### Crystals of two elements, calculated band gaps

For 12 crystals of two elements, the band gaps were calculated with PBE+U, using Elk 10.4.9. The values are given in the table below. All calculations were performed on structures previously relaxed with PBEsol. The mean atomic mass is determined by the formula alone and does not come from the calculations.

```
crystal,structure,mean atomic mass (u),band gap (eV)
MgS,zinc blende,28,3.5
CdS,zinc blende,72,1.1
CuCl,wurtzite,49,1.7
CuCl,zinc blende,49,1.7
ZrO2,fluorite,41,3.4
AgCl,wurtzite,72,1.2
LiCl,wurtzite,21,6.0
CuCl,rock salt,49,1.7
BeS,zinc blende,21,3.1
ZnS,zinc blende,49,2.6
AuCl,wurtzite,116,0.0
HfO2,fluorite,70,3.8
```

As a rule, the crystals with the higher mean atomic mass are those with the smaller band gap. HfO2 and BeS run against this tendency. Although HfO2 has the higher mean atomic mass (70 u, compared with 21 u for BeS), its band gap of 3.8 eV is larger than the 3.1 eV of BeS. Along CuCl (wurtzite) 1.7 eV, AgCl 1.2 eV, AuCl 0.0 eV, where only one element moves down its group, each step is accompanied by a fall in the band gap.